### Summary of minimum direct gap, density and volume per atom across crystals of three elements

Below are minimum direct gap, density and volume per atom of 20 crystals of three elements. All values come from rev-vdW-DF2 calculations run in CP2K 2026.2.

| crystal | structure | minimum direct gap (eV) | density (g/cm³) | volume per atom (Å³) |
|---|---|---|---|---|
| LuAgO2 | R-3m | 2.6 | 8.305 | 15.737 |
| W3MoS8 | P-6m2 | 1.5 | 6.978 | 17.927 |
| ZrHf2Se6 | P-3m1 | 1.1 | 6.700 | 25.390 |
| CeZr3O8 | Amm2 | 2.1 | 6.340 | 11.826 |
| WMoO6 | Pmc2_1 | 2.2 | 6.152 | 12.680 |
| ZrHf2S6 | P-3m1 | 1.5 | 5.450 | 21.684 |
| Sn2SeS | Amm2 | 0.6 | 5.396 | 26.805 |
| Mo2SeS3 | Pmm2 | 1.2 | 5.380 | 18.881 |
| LaCuO2 | R-3m | 2.7 | 5.281 | 18.431 |
| Zr4Se7S | Pm | 0.3 | 5.202 | 25.266 |
| ScInN2 | I-42d | 2.2 | 5.104 | 15.275 |
| SrTiO3 | Amm2 | 2.4 | 5.010 | 12.162 |
| Sc4Te3Se3 | P2/m | 0.6 | 4.886 | 27.173 |
| HfSi5N8 | I-4 | 3.5 | 4.826 | 10.592 |
| K2PtF6 | P-3m1 | 2.5 | 4.772 | 14.973 |
| PbH3F | Pnma | 4.2 | 4.714 | 16.149 |
| In2BP3 | I-4m2 | 0.3 | 4.438 | 20.788 |
| CdZnS2 | P3m1 | 1.1 | 4.386 | 22.897 |
| CuBS2 | I-42d | 1.7 | 4.051 | 14.192 |
| Al2AsP | Pmn2_1 | 1.5 | 3.001 | 22.112 |

The minimum direct gap tends to fall as the volume per atom rises, with some exceptions. PbH3F and CeZr3O8 run against this: PbH3F has the larger volume per atom (16.149 Å³ against 11.826 Å³), yet its minimum direct gap is larger, 4.2 eV against 2.1 eV. LaCuO2 against CuBS2 breaks the tendency too. The volume per atom of LaCuO2 is larger (18.431 Å³ vs. 14.192 Å³), but its minimum direct gap, 2.7 eV, is larger than the 1.7 eV of CuBS2.